### Change in volume per atom and distance to the site's neighbours for point defects in crystals that contain ruthenium

The table holds calculated change in volume per atom and distance to the site's neighbours. It covers 12 point defects in crystals that contain ruthenium. The method is PET-MAD-S 1.6, and the program is UPET.

```
crystal	crystal structure	defect	change in volume (%)	mean distance to neighbours (Å)
PtRu5	P-6m2	Co-doped, +1.5% biaxial strain in the (0001) plane, cell of 24 atoms	-0.5	2.6938
Al2RhRu	P4/mmm	Cu-doped, cell of 32 atoms	-0.3	2.5991
Ru	hcp	2.78% Cu, +1.6% biaxial strain in the (0001) plane	-0.1	2.6983
Al2NiRu	P4/mmm	Ir-doped, cell of 32 atoms	0.0	2.7218
Al3CuIr2Ru2	I-4m2	16.7% Ge	0.2	2.5634
RhRu4	P6_3/mmc	25% Pt	0.6	2.7347
RuRe2B2	P4/mbm	12.5% W	0.6	2.6400
ZrRu	CsCl type	Pd-doped, cell of 32 atoms	0.7	2.8639
ZrRuP	Pnma	12.5% As	0.8	2.6633
RuRe	P3m1	20% Pt	1.1	2.7553
Ti4AlRu5	P4/mmm	12.5% Hf	1.7	2.8638
ZrTiRuN3	P3m1	16.7% S	8.4	2.5562
```

The change in volume per atom ranges from -0.5 % for Co-doped PtRu5 to 8.4 % for ZrTiRuN3 with 16.7% S. The distances to the site's neighbours and the changes in volume per atom in this table are not clearly related. Al3CuIr2Ru2 with 16.7% Ge and ZrTiRuN3 with 16.7% S are close in distance to the site's neighbours (2.5634 Å and 2.5562 Å). They are far apart in change in volume per atom (0.2 % and 8.4 %).